The table below lists the bulk modulus, density and Young's modulus of 9 crystals that contain silicon. All values were calculated with r2SCAN+rVV10 in VASP.

```
crystal,bulk modulus (GPa),density (g/cm³),Young's modulus (GPa)
CrSi2 (I4/mmm),220,5.17,448
MoSi2 (P6_222),225,6.35,401
Si5C3 (P-43m),171,2.94,317
Si5Ge2C (P-42m),109,3.49,187
NiSi2 (fluorite),166,4.92,158
Si5Ge3 (P-43m),91,3.55,155
Si7Sn (I-42m),90,3.04,148
SiGe3 (P-4m2),82,4.64,143
SiH (P-3m1),26,1.51,49
```

As a general tendency, the Young's modulus and the bulk modulus rise together: crystals whose Young's modulus is higher usually have a higher bulk modulus. One exception is CrSi2 compared with MoSi2: its Young's modulus is higher, 448 GPa against 401 GPa, but its bulk modulus of 220 GPa is lower than the 225 GPa of MoSi2. At 448 GPa, the Young's modulus of CrSi2 is the highest in this set, while SiH has the lowest Young's modulus, 49 GPa.